# Point defects in crystals that contain zirconium: defect formation energy and maximum shift of a host atom

Calculations with MACE-MPA-0 in MACE 0.3.16 provide the defect formation energy and maximum shift of a host atom of the 12 point defects in crystals that contain zirconium shown in the table below.

```
crystal,crystal structure,defect,defect formation energy (eV),max. shift of a host atom (Å)
ZrNbO4,P-4m2,"Nb interstitial, −2.4% biaxial strain in the (001) plane, cell of 25 atoms",5.806,0.39
Zr2Hf2C3N,R-3m,"O interstitial, cell of 33 atoms",0.230,0.16
ZrC,rock salt,"Zr interstitial, cell of 55 atoms",9.475,0.44
Zr2TeSeS2,–,"Te-on-Se antisite, sheet, cell of 36 atoms",0.605,0.06
ZrTi5N6,C2/m,"N vacancy (next to 6 Ti), cell of 23 atoms",2.624,0.08
ZrW2,cubic Laves,"Zr vacancy, cell of 23 atoms",4.826,0.03
ZrCdN2,R-3m,"Cu interstitial, cell of 29 atoms",1.999,0.53
Zr3Hf4Sn,Pmm2,"Zr vacancy (site 1 of 3), cell of 31 atoms",2.665,0.10
ZrHfN2,P4/mmm,"N vacancy (next to 4 Hf and 2 Zr), +1% biaxial strain in the (001) plane, cell of 31 atoms",3.109,0.05
ZrHf3O8,Pmm2,"Cu interstitial, cell of 25 atoms",4.434,0.26
Zr2Hf3N5,R-3m,"O interstitial, cell of 41 atoms",-0.646,0.26
Zr6CN3,R3,"N vacancy (site 2 of 3), cell of 29 atoms",3.758,0.07
```

The Cu interstitial in ZrCdN2 stands at the upper end of the range, with a maximum shift of a host atom of 0.53 Å, and the Zr vacancy in ZrW2 at the lower end, with 0.03 Å. Within this set of crystals, the maximum shift of a host atom does not appear to depend on the defect formation energy in any systematic way. The energies quoted refer to neutral defects and to exchange of atoms with the pure elements.